Crystals that contain zinc, calculated longitudinal speed of sound and shear modulus

This page collects calculated longitudinal speed of sound and shear modulus for 12 crystals that contain zinc. The calculations were carried out in MACE 0.3.16 at the MACE-MPA-0 level.

```
crystal,structure,longitudinal speed of sound (km/s),shear modulus (GPa)
Mg3ZnO4,Pm-3m,8.22,99.9
ScZn2PN4,I-4,7.15,67.7
Mn2ZnAl,P4/mmm,6.05,73.2
MgZnCdO3,C2/m,5.84,52.5
Zn3CoF8,C2/m,5.70,38.4
ZnCu2SnO4,P-3m1,5.21,30.5
Mg7ZnSe8,Cmmm,5.16,39.9
ZnCdO2,Cmmm,4.83,23.6
MgZnSe2,Pmc2_1,4.32,19.5
Zn3Cd3SeS5,P3m1,4.22,19.8
Zn3CdTe2SeS,Pmm2,3.82,19.9
ThLaZn4,Pmma,3.38,28.6
```

A tendency can be seen for the shear modulus to be higher in crystals whose longitudinal speed of sound is higher. An exception is found for MgZnSe2 and ThLaZn4: the longitudinal speed of sound of MgZnSe2 is higher (4.32 km/s against 3.38 km/s), yet its shear modulus is lower (19.5 GPa against 28.6 GPa). The shear modulus of Mg3ZnO4, 99.9 GPa, is the highest value in the table. At the other end, 19.5 GPa is obtained for MgZnSe2.

Calculations of this kind do not show whether all of these crystals can be made. Some of them exist only on paper.